# Calculated minimum direct gap and density of crystals of three elements

All entries in the table come from LDA calculations in SIESTA and give the minimum direct gap and density of 8 crystals of three elements.

| crystal | structure | minimum direct gap (eV) | density (g/cm³) |
|---|---|---|---|
| Mg5HgO6 | P-6m2 | 0.387 | 4.8 |
| Na3SbSe4 | I-43m | 0.508 | 4.3 |
| TaAsO4 | Cmmm | 1.057 | 7.5 |
| MgSn3O4 | P4mm | 1.114 | 5.6 |
| WMoSe4 | Pmmn | 1.152 | 8.3 |
| ZrGeO4 | Cmmm | 1.166 | 5.7 |
| HgSO4 | F-43m | 2.423 | 3.4 |
| NbInO4 | P2/c | 3.311 | 6.3 |

Compared across the table, minimum direct gap and density follow no evident pattern. WMoSe4 and ZrGeO4 have nearly the same minimum direct gap, 1.152 eV and 1.166 eV, but their density differs clearly, 8.3 g/cm³ against 5.7 g/cm³. The highest density in the table belongs to WMoSe4 (8.3 g/cm³), the lowest density to HgSO4 (3.4 g/cm³). With LDA, calculated volumes are usually a little too small. The densities are correspondingly a little too high.